# Formation energy and band gap of crystals with the half-Heusler structure that contain germanium

Let's start with the table. It has 7 crystals with the half-Heusler structure that contain germanium, and the formation energy and band gap for each come from calculations with PBEsol in CP2K.

```
crystal  formation energy (eV/atom)  band gap (eV)
PtSiGe                        -0.03           0.00
RuSiGe                        -0.11           0.00
CoPtGe                        -0.11           0.00
TiNiGe                        -0.72           0.68
TiPdGe                        -0.65           0.74
TiPtGe                        -0.90           0.93
HfPtGe                        -1.02           1.27
```

If you sort by band gap, the formation energy mostly goes down, so a larger band gap tends to come with a lower formation energy. If you compare TiPdGe with TiNiGe, it goes against the trend. TiPdGe has the larger band gap (0.74 eV against 0.68 eV), and still its formation energy (-0.65 eV/atom) is higher than that of TiNiGe (-0.72 eV/atom). The 3 crystals that contain titanium have a mean band gap of 0.78 eV, and the rest have one of 0.32 eV.